Films that contain selenium: electron affinity, minimum direct gap and ionisation energy

We calculate the electron affinity, minimum direct gap and ionisation energy of 14 films that contain selenium with PBE0@PBE in GPAW 26.7.0 and collect the values in the table below. All structures were relaxed with PBEsol before these calculations.

```
crystal	crystal structure	film	electron affinity (eV)	minimum direct gap (eV)	ionisation energy (eV)
TeSe5(100)	C2	21.0 Å	4.6	1.60	6.1
ZnHgSeS(11-20)	R3m	8.1 Å	3.9	2.82	6.7
Pb5Te2Se3(100)	C2/m	12.7 Å	3.4	1.98	5.4
Ga2Se3(010)	Cc	17.5 Å	3.4	2.88	6.3
Zn2Cd2TeSe3(010)	Cm	8.4 Å	3.3	3.14	6.5
Li2Ga2SeS3(11-20)	–	8 Å, Se at the surface	3.3	3.77	7.1
Zn2SeS(10-10)	P6_3mc	10.1 Å	3.2	3.46	6.6
GaAgSe2(110)	I-42d	4.2 Å	3.2	4.09	7.1
ZnCd2SeS2(100)	I-4m2	4.1 Å	3.0	3.64	6.6
Pb3TeSe2(110)	I4/mmm	6.2 Å	2.8	2.08	4.9
MgZnSe2(11-20)	R3m	4.1 Å	2.8	4.43	7.2
Mg2Zn2SeS3(11-20)	P3m1	7.9 Å	2.7	4.46	7.2
Zn4SeS3(010)	Cm	5.8 Å	2.7	4.53	7.3
Zn3SeS2(100)	Imm2	3.9 Å	2.6	4.60	7.2
```

The minimum direct gap ranges from 1.60 eV for TeSe5(100) to 4.60 eV for Zn3SeS2(100). Crystals with a larger minimum direct gap mostly have a higher ionisation energy as well.

Compare Zn2Cd2TeSe3(010) with ZnHgSeS(11-20): Zn2Cd2TeSe3(010) has the larger minimum direct gap (3.14 eV versus 2.82 eV) but the lower ionisation energy (6.5 eV versus 6.7 eV). Likewise, Pb3TeSe2(110) shows a larger minimum direct gap than TeSe5(100) (2.08 eV versus 1.60 eV) and still has an ionisation energy (4.9 eV) that is lower than that of TeSe5(100) (6.1 eV). Of the crystals, 4 contain tellurium. Their mean minimum direct gap is 2.20 eV, compared with 3.87 eV for the rest.